A survey of minimum direct gaps in crystals of space group P4/mmm

Here we compare 6 crystals of space group P4/mmm in terms of their minimum direct gaps. The values were computed with RPBE, using GPAW 26.7.0. All structures were first relaxed with r2SCAN and then used as they were. Only the mean atomic mass is not a calculated quantity here. It is determined by the chemical formula.

| crystal | mean atomic mass (u) | minimum direct gap (eV) |
|---|---|---|
| Ba2ZrTiO6 | 50.97 | 2.10 |
| CsPbI2Br | 134.76 | 1.44 |
| Ba2HfPbO6 | 75.63 | 0.93 |
| CsGeI2Br | 107.85 | 0.50 |
| CsSnI2Br | 117.06 | 0.36 |
| W3MoO12 | 52.47 | 0.32 |

In this table, the minimum direct gap and the mean atomic mass show no clear relation to each other. No simple group trend appears in CsGeI2Br 0.50 eV, CsSnI2Br 0.36 eV, CsPbI2Br 1.44 eV: as one element moves down its group, the minimum direct gap does not change monotonically.